# Electron affinity, ionisation energy and band gap computed for single layers

The table below lists the electron affinity, ionisation energy and band gap of 9 single layers, all calculated with HSE06 in the unnamed plane-wave code. Before the calculations, the structures were relaxed with a different method, rVV10.

```json
[
  {"crystal": "GeSnSb4Se8", "electron affinity (eV)": 4.85, "ionisation energy (eV)": 5.654, "band gap (eV)": 0.81},
  {"crystal": "TiGaCl6", "electron affinity (eV)": 4.86, "ionisation energy (eV)": 7.018, "band gap (eV)": 2.16},
  {"crystal": "MnFeH4O4", "electron affinity (eV)": 1.13, "ionisation energy (eV)": 2.800, "band gap (eV)": 1.67},
  {"crystal": "Sc2TeSe2", "electron affinity (eV)": 4.40, "ionisation energy (eV)": 6.253, "band gap (eV)": 1.85},
  {"crystal": "PdPtTe4O10", "electron affinity (eV)": 3.53, "ionisation energy (eV)": 5.109, "band gap (eV)": 1.58},
  {"crystal": "PbBr2", "electron affinity (eV)": 4.00, "ionisation energy (eV)": 7.750, "band gap (eV)": 3.75},
  {"crystal": "CoCl2", "electron affinity (eV)": 4.03, "ionisation energy (eV)": 8.259, "band gap (eV)": 4.23},
  {"crystal": "In2SiS3", "electron affinity (eV)": 2.49, "ionisation energy (eV)": 5.503, "band gap (eV)": 3.01},
  {"crystal": "HfTiGe2Te8", "electron affinity (eV)": 3.99, "ionisation energy (eV)": 5.142, "band gap (eV)": 1.15}
]
```

At one end of the range sits TiGaCl6, whose electron affinity is 4.86 eV, and at the other end sits MnFeH4O4, with 1.13 eV. The electron affinity tends to follow the ionisation energy, being larger for most crystals whose ionisation energy is higher. A counterexample is PbBr2, whose ionisation energy (7.750 eV) is higher than that of GeSnSb4Se8 (5.654 eV) but whose electron affinity (4.00 eV) is smaller than the value for GeSnSb4Se8 (4.85 eV).